# Single layers: effective hole mass and band gap

Here we compare 7 single layers by their effective hole mass and band gap. All values come from calculations with optB88-vdW in SIESTA 5.4.2. PBE+D3(BJ) provides the relaxed crystal structures that these calculations start from.

| crystal | hole mass (mₑ) | band gap (eV) |
|---|---|---|
| W3MoSe2S6 | 0.51 | 1.759 |
| GaInSe2 | 3.04 | 1.648 |
| MoSeS | 0.67 | 1.605 |
| Cu2WSe2S2 | 0.52 | 1.491 |
| HfS3 | 0.46 | 1.066 |
| Bi3SbTe5Se | 0.46 | 0.972 |
| Hf4Se5S3 | 0.19 | 0.668 |

The smallest band gap belongs to Hf4Se5S3 (0.668 eV), the largest band gap to W3MoSe2S6 (1.759 eV). As a rule, the effective hole mass is larger where the band gap is larger. The tendency does not hold for W3MoSe2S6 and MoSeS. Although W3MoSe2S6 has a larger band gap (1.759 eV against 1.605 eV), its effective hole mass is smaller than that of MoSeS (0.51 mₑ against 0.67 mₑ).